## Shear modulus, elastic constant C33, volume per atom and elastic constant C11 computed for crystals that contain arsenic

This table holds shear modulus, elastic constant C33, volume per atom and elastic constant C11 for 8 crystals that contain arsenic, each obtained from PBEsol calculations run in Quantum ESPRESSO.

```
crystal,structure,shear modulus (GPa),C33 (GPa),volume per atom (Å³),C11 (GPa)
BAs,wurtzite,130,375,13.64,332.3
VAs,NiAs type,90,303,14.68,202.7
Al2GaAsN2,I-4m2,56,176,14.13,197.1
YScAs2,P4/mmm,55,206,21.90,155.2
Al4AsP3,P-4m2,44,122,21.02,151.5
GaTlAsP,R3m,32,121,24.84,109.2
BaAsH,R3m,18,43,25.09,61.2
Na2SnAs2S6,P-3,17,45,22.32,76.7
```

BaAsH has the largest volume per atom in the table, 25.09 Å³, and BAs the smallest, 13.64 Å³. The volume per atom and the elastic constant C11 tend to move in opposite directions across the table. Counterexample: VAs, volume per atom 14.68 Å³, elastic constant C11 202.7 GPa, against Al2GaAsN2, volume per atom 14.13 Å³, elastic constant C11 197.1 GPa. The volume per atom is larger for VAs, the elastic constant C11 higher.